The table below lists the Fermi velocity and density of states near the Fermi level of 8 crystals of the CsCl type, all calculated with r2SCAN+D3(BJ)-ATM in the unnamed plane-wave code.

```
crystal  mean Fermi velocity (×10⁵ m/s)  DOS within 0.2 eV of the Fermi level (states/eV per atom)
ZnAg                               15.3                                                       0.23
ThP                                 5.2                                                       0.72
ThAs                                4.9                                                       0.77
ThSb                                4.4                                                       0.91
ThBi                                4.1                                                       0.99
LaMg                                3.7                                                       1.00
RuMo                                4.8                                                       1.16
ThSn                                3.7                                                       1.60
```

As a rule of thumb, the Fermi velocity tends to be lower where the density of states near the Fermi level is higher. There are exceptions. Not all crystals follow this pattern. The density of states near the Fermi level is higher for RuMo (1.16 states/eV per atom) than for ThBi (0.99 states/eV per atom), whereas the Fermi velocity of RuMo (4.8 ×10⁵ m/s) is higher than that of ThBi (4.1 ×10⁵ m/s). The 5 crystals that contain thorium have a mean Fermi velocity of 4.5 ×10⁵ m/s. The others average 7.9 ×10⁵ m/s.